Computed values for gallium-doped crystals that contain antimony: distance to the site's neighbours, density of states near the Fermi level and change in volume per atom

Here is what I got for 7 gallium-doped crystals that contain antimony. The table lists their distance to the site's neighbours, density of states near the Fermi level and change in volume per atom, all calculated with PBEsol in VASP 6.6.1.

| crystal | crystal structure | defect | mean distance to neighbours (Å) | DOS within 0.4 eV of the Fermi level (states/eV per atom) | change in volume (%) |
|---|---|---|---|---|---|
| MnNiSb | half-Heusler | Ga-doped, cell of 24 atoms | 2.48 | 0.31 | −2.3 |
| NbCoSb | half-Heusler | Ga-doped, cell of 24 atoms | 2.51 | 1.08 | −1.5 |
| ScNi2Sb | Heusler | Ga-doped, cell of 32 atoms | 2.57 | 0.53 | −1.1 |
| In2SbAs | R3m | Ga-doped, cell of 28 atoms | 2.58 | 0.06 | −1.2 |
| MnPtSb | half-Heusler | Ga-doped, cell of 24 atoms | 2.60 | 0.33 | −2.0 |
| PtSb2 | Pa-3 | Ga-doped, cell of 24 atoms | 2.77 | 0.30 | 1.7 |
| La5Sb3 | P6_3/mcm | Ga-doped, cell of 32 atoms | 3.32 | 1.08 | −0.3 |

The distance to the site's neighbours ranges from 2.48 Å for Ga-doped MnNiSb up to 3.32 Å for Ga-doped La5Sb3. As a rough trend, the entries with a larger change in volume per atom also have a larger distance to the site's neighbours. One case that doesn't fit is Ga-doped ScNi2Sb compared with Ga-doped MnPtSb. The change in volume per atom of Ga-doped ScNi2Sb is −1.1 % and that of Ga-doped MnPtSb is −2.0 %, but the distance to the site's neighbours of Ga-doped ScNi2Sb (2.57 Å) is smaller than the 2.60 Å of Ga-doped MnPtSb.